# Computed values: energy above the bulk and layer spacing of sheets that contain hafnium

UPET was used with PET-MAD-S 1.6+D3(BJ) to calculate the energy above the bulk and layer spacing of 10 sheets that contain hafnium. The table gives the results.

```
crystal        form  energy above the bulk (J/m²)  layer spacing (Å)
HfTiN2Cl2  2 layers                          0.26             8.0120
HfNCl      2 layers                          0.23             8.0176
HfS2       4 layers                          0.36             5.8558
HfSe2      3 layers                          0.34             6.2186
HfPtSe2S2  2 layers                          0.39             5.9126
Hf2TiS6    2 layers                          0.41             5.8034
Hf3Se2S4   2 layers                          0.35             6.0137
Hf4TiSe10  2 layers                          0.37             6.1752
Hf2Se3S    2 layers                          0.35             6.1542
HfSeS      5 layers                          0.35             5.9981
```

The energy above the bulk is highest for Hf2TiS6 and lowest for HfNCl. The values are 0.41 J/m² and 0.23 J/m². Where the layer spacing is larger, the energy above the bulk is mostly lower. Hf4TiSe10 is an exception. Its layer spacing is larger than that of HfSeS, 6.1752 Å against 5.9981 Å. Yet its energy above the bulk is higher, 0.37 J/m² against 0.35 J/m². Split the table in two. The 6 crystals that contain sulfur average 0.37 J/m² in energy above the bulk. The others average 0.30 J/m².